Below are the elastic constant C44 and bulk modulus of 19 crystals that contain aluminium. All values come from MACE-MPA-0 calculations run in MACE.

| crystal | structure | C44 (GPa) | bulk modulus (GPa) |
|---|---|---|---|
| TiAlRu | I4mm | 81 | 148 |
| Al3Ni2Cu | P4mm | 100 | 142 |
| ScAlBi2O6 | P4/mmm | 84 | 161 |
| ScAl2GaN4 | P-42m | 119 | 174 |
| Al4B4As3P5 | P3m1 | 36 | 96 |
| AlFe2W | Heusler | 138 | 240 |
| RbHf2AlO6 | P4/mmm | 54 | 146 |
| Sc2Al5InO12 | R3 | 96 | 187 |
| Ti7Al4Cu3 | P4mm | 93 | 124 |
| Al2InN3 | P3m1 | 71 | 177 |
| AlSe | rock salt | 17 | 54 |
| Ti3Al2Mo | P-3m1 | 59 | 145 |
| Ti7Al4Ru3 | P4mm | 79 | 131 |
| Al2GaCo3 | P4/mmm | 129 | 186 |
| Sc4AlN5 | I4/m | 169 | 214 |
| YAlOs3Si | P6_3/mmc | 78 | 198 |
| TiAlNiRh | P4mm | 77 | 180 |
| ZrAl2PbO6 | P4/mmm | 125 | 171 |
| TiAl2Ru3 | P-3m1 | 129 | 206 |

Crystals with a higher elastic constant C44 tend to have a higher bulk modulus as well, though not without exception. Compare Al3Ni2Cu and Al2InN3: the elastic constant C44 is 100 GPa for Al3Ni2Cu and 71 GPa for Al2InN3, so Al3Ni2Cu has the higher elastic constant C44. Its bulk modulus is nevertheless lower, at 142 GPa against 177 GPa.

Likewise, ZrAl2PbO6 has a higher elastic constant C44 than YAlOs3Si (125 GPa and 78 GPa), while its bulk modulus of 171 GPa is lower than the 198 GPa found for YAlOs3Si. The largest and smallest values of bulk modulus are found for AlFe2W (240 GPa) and AlSe (54 GPa) respectively.

Not every crystal here is known to be makeable. Some exist only on paper, and calculations of this kind do not settle the question.